Volume per atom and minimum direct gap of crystals that contain magnesium

The volume per atom and minimum direct gap of 12 crystals that contain magnesium, calculated at the PBE level with SIESTA, are listed in the table. Mean atomic masses were obtained from the formulae rather than from the calculations.

| crystal | structure | volume per atom (Å³) | mean atomic mass (u) | minimum direct gap (eV) |
|---|---|---|---|---|
| Mg3HgTe4 | R3m | 35.74 | 97.99 | 0.901 |
| MgCdSe2 | R3m | 28.73 | 73.66 | 1.339 |
| Mg2AsI | P3m1 | 27.90 | 62.61 | 1.467 |
| MgCdSeS | Pmm2 | 26.87 | 61.94 | 1.623 |
| Mg3ZnSe4 | R-3m | 20.90 | 56.77 | 1.369 |
| MgSe | zinc blende | 27.64 | 51.64 | 2.548 |
| Mg2SeS | R-3m | 19.80 | 39.91 | 2.562 |
| MgZn3O4 | Amm2 | 12.92 | 35.56 | 1.430 |
| Mg2CdO3 | I4/mmm | 11.37 | 34.84 | 2.190 |
| CaMgCl4 | P4/mmm | 23.81 | 34.36 | 3.369 |
| MgZnSi2O6 | Cm | 10.55 | 24.18 | 3.491 |
| MgH2 | Imma | 17.12 | 8.77 | 4.672 |

A larger volume per atom is generally accompanied by a higher mean atomic mass, although the trend is not strict. An exception is provided by CaMgCl4 and Mg2SeS: CaMgCl4 has the larger volume per atom (23.81 Å³ against 19.80 Å³), yet its mean atomic mass is lower (34.36 u against 39.91 u). The trend is also broken by MgH2 and Mg2CdO3, since the volume per atom of MgH2 (17.12 Å³) is larger than that of Mg2CdO3 (11.37 Å³), while the mean atomic mass of MgH2 (8.77 u) is lower than that of Mg2CdO3 (34.84 u). The upper end of the volume per atom range is occupied by Mg3HgTe4 (35.74 Å³) and the lower end by MgZnSi2O6 (10.55 Å³). The volumes calculated with PBE are expected to be somewhat larger than in experiment, which makes the densities slightly too low.